Crystals of two elements, calculated volume per atom, effective electron mass, density and effective hole mass

Listed are 14 crystals of two elements with their volume per atom, effective electron mass, density and effective hole mass, all computed at the r2SCAN level in VASP 6.6.1.

| crystal | volume per atom (Å³) | electron mass (mₑ) | density (g/cm³) | hole mass (mₑ) |
|---|---|---|---|---|
| NaN3 (R-3m) | 14.19 | 1.490 | 1.90 | 2.1 |
| Ga2O3 (R-3c) | 9.72 | 0.247 | 6.41 | 1.4 |
| SiO2 (P4_2/mnm) | 7.79 | 0.442 | 4.27 | 1.2 |
| SiO2 (rutile) | 7.80 | 0.444 | 4.27 | 1.2 |
| AuCl (wurtzite) | 22.77 | 0.215 | 8.47 | 1.2 |
| Ga4I7 (R-3m) | 40.74 | 0.424 | 4.33 | 1.1 |
| Sb2O3 (P-3m1) | 14.01 | 0.261 | 6.91 | 0.8 |
| Na2Te (antifluorite) | 31.96 | 0.241 | 3.01 | 0.7 |
| InS (Pnnm) | 24.87 | 0.367 | 4.90 | 0.6 |
| Y2Se3 (R-3c) | 28.85 | 0.879 | 4.77 | 0.5 |
| Li3Sb (P6_3/mmc) | 19.85 | 0.288 | 2.98 | 0.5 |
| CaSe (rock salt) | 26.24 | 0.399 | 3.77 | 0.4 |
| Ru2Ge3 (P-4c2) | 15.28 | 2.005 | 9.13 | 0.3 |
| Si3Ge (P3m1) | 20.74 | 0.277 | 3.14 | 0.2 |

No clear link between volume per atom and effective electron mass appears here. Ru2Ge3 has the largest effective electron mass in the table (2.005 mₑ), AuCl the smallest effective electron mass (0.215 mₑ).